# Results for crystals of space group Pnma that contain silicon: lattice parameter b, minimum optical phonon frequency and Poisson's ratio

We report the lattice parameter b, minimum optical phonon frequency and Poisson's ratio of 7 crystals of space group Pnma that contain silicon. All values were computed with PBEsol in Quantum ESPRESSO.

| crystal | b (Å) | min. optical phonon at Γ (cm⁻¹) | Poisson's ratio |
|---|---|---|---|
| PdSi | 3.4501 | 96 | 0.33 |
| TiPdSi | 3.7533 | 107 | 0.28 |
| HfPdSi | 3.8638 | 104 | 0.27 |
| ZrPdSi | 3.8706 | 110 | 0.26 |
| LaSi | 3.9623 | 80 | 0.26 |
| Sr2Si | 5.0867 | 62 | 0.25 |
| Ca2Si | 4.7860 | 95 | 0.25 |

Along the series TiPdSi 0.28, ZrPdSi 0.26, HfPdSi 0.27, one element moves down its group. The Poisson's ratio does not change in one direction throughout. In most cases, the crystals with a larger lattice parameter b have a lower Poisson's ratio. The 4 crystals that contain palladium have a mean Poisson's ratio of 0.29. The remaining crystals average 0.25.